The table below collects the minimum optical phonon frequency, bulk modulus and transverse speed of sound of 10 crystals that contain tin, all of which were calculated at the SevenNet-0+D3(BJ) level with SevenNet.

```
crystal       structure  min. optical phonon at Γ (cm⁻¹)  bulk modulus (GPa)  transverse speed of sound (km/s)
Sc2Cd3SnO8           Cm                               36               97.92                              2.02
KScSn2O6           Amm2                               38              119.92                              3.31
Mg4Hf2SiSnN8         P1                              102              142.99                              3.16
Ba3HfSn2O9       P4/mmm                               72              148.54                              3.49
Sr2HfSnO6          C2/m                               67              153.36                              3.20
Mg2SiSnO6            R3                              190              164.70                              4.19
Si6SnC7             R3m                               77              193.76                              5.14
Hf2GeSnO8          Cmm2                              100              199.13                              3.44
Ti2SiSnO8          Imm2                               88              219.95                              4.49
Si5SnN8           F-43m                              201              307.31                              5.52
```

In most of these crystals a higher minimum optical phonon frequency is matched by a higher bulk modulus, although this holds as a tendency rather than a rule. One pair that goes against it is Mg4Hf2SiSnN8 and Si6SnC7. Although Mg4Hf2SiSnN8 has the higher minimum optical phonon frequency, 102 cm⁻¹ compared with 77 cm⁻¹, its bulk modulus of 142.99 GPa is lower than the 193.76 GPa of Si6SnC7.

The 5 crystals that contain silicon have a mean minimum optical phonon frequency of 132 cm⁻¹, compared with 63 cm⁻¹ for the remainder. Sc2Cd3SnO8 has the lowest minimum optical phonon frequency in the table, 36 cm⁻¹, whereas that of Si5SnN8, 201 cm⁻¹, is the highest. Some of the crystals considered here exist only on paper, and calculations of this kind do not reveal whether all of them can be made.